Calculations with PBE in GPAW 26.7.0 give the maximum gap near the Fermi level, maximum atomic spin moment and outward shift of the neighbours for each of the 10 chlorine vacancies in the table.

| crystal | crystal structure | defect | max. gap near the Fermi level (eV) | max. spin moment of an atom (μB) | mean outward shift of neighbours (Å) |
|---|---|---|---|---|---|
| BaClF | P4/nmm | Cl vacancy, cell of 23 atoms | 4.3 | 0.0 | -0.01 |
| BaCl2 | Pnma | Cl vacancy (12-fold site), cell of 23 atoms | 4.0 | 0.0 | -0.07 |
| CsKTeCl6 | F-43m | Cl vacancy, cell of 35 atoms | 1.0 | 0.3 | -0.31 |
| Rb3Mn2Cl7 | I4/mmm | Cl vacancy (site 2 of 3), cell of 23 atoms | 1.1 | 4.2 | 0.34 |
| CsK3Cl4 | Pm-3m | Cl vacancy (next to 6 K), cell of 31 atoms | 3.7 | 0.0 | 0.08 |
| Na2BrCl | R-3m | Cl vacancy, cell of 27 atoms | 3.1 | 0.0 | 0.03 |
| Li5CuCl6 | P3m1 | Cl vacancy (site 4 of 6), cell of 35 atoms | 1.1 | 0.1 | -0.25 |
| K2NaCl3 | P-3m1 | Cl vacancy (next to 3 K and 3 Na), cell of 23 atoms | 3.9 | 0.0 | 0.03 |
| Cs2PdCl4 | P4/mmm | Cl vacancy, cell of 27 atoms | 1.7 | 0.6 | 0.19 |
| Rb2CaSnCl6 | R3 | Cl vacancy (site 1 of 2), cell of 29 atoms | 2.3 | 0.2 | -0.25 |

Sorting the crystals by outward shift of the neighbours leaves the maximum gap near the Fermi level without any clear order, so the two appear unrelated in this set. With 0.34 Å, the outward shift of the neighbours of the Cl vacancy in Rb3Mn2Cl7 is the largest in the table. The outward shift of the neighbours of the Cl vacancy in CsKTeCl6, -0.31 Å, is the smallest.